## Transverse speed of sound, elastic constant C11, elastic constant C44 and elastic constant C13 of crystals of space group P-6m2

We calculated the transverse speed of sound, elastic constant C11, elastic constant C44 and elastic constant C13 of 7 crystals of space group P-6m2. The method was MACE-MPA-0. The program was MACE. The results are collected in the table below.

```
crystal    transverse speed of sound (km/s)  C11 (GPa)  C44 (GPa)  C13 (GPa)
ZrTaN2                                 3.71        516        132      176.1
Hf6AlSiC4                              3.36        352        124      108.6
TaVN2                                  3.11        456         57      125.6
In2Ni3Ag                               2.22        166         30       42.3
TiWSi2                                 2.16        143         98      147.3
InCoSn2                                1.66         93         24       46.4
InAgBi2                                1.00         49         17       38.5
```

Which crystal has the highest transverse speed of sound? The answer is ZrTaN2, with 3.71 km/s. The lowest transverse speed of sound is found for InAgBi2, with 1.00 km/s. There is a tendency in the table. Crystals with a higher elastic constant C11 generally show a higher transverse speed of sound. It holds for most crystals, but not necessarily for all. Take TaVN2 and Hf6AlSiC4 as a counterexample. Their elastic constant C11 values are 456 GPa and 352 GPa. Their transverse speed of sound values are 3.11 km/s and 3.36 km/s. So TaVN2 has the higher elastic constant C11, but its transverse speed of sound is lower. Some crystals contain indium. There are 3 of them. On average, their transverse speed of sound is 1.63 km/s. For the others, the average is 3.08 km/s.